## Computed maximum atomic spin moment and density of states near the Fermi level, point defects in crystals that contain iron

Below are maximum atomic spin moment and density of states near the Fermi level for 9 point defects in crystals that contain iron. All values come from LDA calculations run in GPAW. All structures were taken from an earlier relaxation with PBEsol.

| crystal | crystal structure | defect | max. spin moment of an atom (μB) | DOS within 0.4 eV of the Fermi level (states/eV per atom) |
|---|---|---|---|---|
| Fe | fcc | Fe vacancy, cell of 26 atoms | 0.02 | 1.640 |
| FeNi5Pt2 | P4/mmm | 20% Pd | 2.78 | 1.299 |
| FeCo | CsCl type | In-doped, cell of 32 atoms | 2.59 | 1.016 |
| Fe3Sn | Fm-3m | Pb-doped, cell of 32 atoms | 2.50 | 0.939 |
| MnFe2Ni9 | P4/mmm | 11.1% Li | 3.03 | 0.903 |
| Fe5Co3 | Im-3m | Co vacancy, cell of 31 atoms | 2.58 | 0.889 |
| FeGe | P6/mmm | 5.56% Si | 1.29 | 0.860 |
| LiFeP | P4/nmm | P vacancy, cell of 23 atoms | 1.40 | 0.581 |
| Li2Fe2AsP | P4mm | Li-on-P antisite, cell of 24 atoms | 1.59 | 0.574 |

The Fe vacancy in Fe and the Li-on-P antisite in Li2Fe2AsP mark the two ends of the range in density of states near the Fermi level, with 1.640 states/eV per atom and 0.574 states/eV per atom. Compared crystal by crystal, density of states near the Fermi level and maximum atomic spin moment follow no recognizable pattern.